### Table of maximum atomic spin moment, volume per atom and density for crystals that contain cobalt

For 14 crystals that contain cobalt we computed the maximum atomic spin moment, volume per atom and density with PBE in the unnamed plane-wave code, and the results are collected in the table. The mean atomic mass is included for reference and is simply worked out from the formula of each crystal.

| crystal | max. spin moment of an atom (μB) | volume per atom (Å³) | mean atomic mass (u) | density (g/cm³) |
|---|---|---|---|---|
| NbCo3Rh3W (P-4m2) | 0.33 | 13.26 | 95.3 | 11.93 |
| Nb3Co8Mo (P-4m2) | 0.49 | 12.57 | 70.5 | 9.31 |
| Co8Si3Ge (Pm) | 0.56 | 10.88 | 52.4 | 7.99 |
| TiAl2Co (I4/mmm) | 0.65 | 13.93 | 40.2 | 4.79 |
| Co2Mo (cubic Laves) | 0.85 | 12.12 | 71.3 | 9.77 |
| Co6Ni5Cu (P3m1) | 1.72 | 10.96 | 59.2 | 8.97 |
| CoNi6Pd (P4/mmm) | 1.88 | 11.51 | 64.7 | 9.33 |
| ZnCoPdPt (Pmm2) | 1.98 | 14.04 | 106.5 | 12.59 |
| Al2Fe2Co (C2/m) | 2.24 | 12.40 | 44.9 | 6.01 |
| Pr2ZrCoO6 (Fm-3m) | 2.27 | 12.40 | 52.8 | 7.07 |
| AlFe3Co (Cm) | 2.31 | 11.79 | 50.7 | 7.14 |
| Li2TiCoO4 (Cm) | 2.45 | 9.03 | 23.1 | 4.25 |
| Fe3Co4Ni5 (Pmmm) | 2.78 | 11.11 | 58.1 | 8.68 |
| Mn3Co3SbAsP (P-6) | 2.92 | 13.19 | 63.3 | 7.96 |

Crystals with a higher mean atomic mass tend to have a higher density as well, though this is not a strict rule. An example that breaks the trend is Mn3Co3SbAsP, which has a higher mean atomic mass than Fe3Co4Ni5 (63.3 u and 58.1 u) but a density that is lower (7.96 g/cm³ and 8.68 g/cm³).

It can seem odd that Mn3Co3SbAsP is less dense than Fe3Co4Ni5 while having heavier atoms. The explanation is the volume per atom, 13.19 Å³ for Mn3Co3SbAsP against 11.11 Å³ for Fe3Co4Ni5. Averaged over the 3 crystals that contain aluminium, the density is 5.98 g/cm³. For the remaining crystals the average is 8.90 g/cm³. Among these crystals, Li2TiCoO4 has the lowest density, 4.25 g/cm³, while ZnCoPdPt has the highest density, 12.59 g/cm³.

Calculations of this kind do not tell us whether all of these crystals can actually be made. Some of them exist only on paper.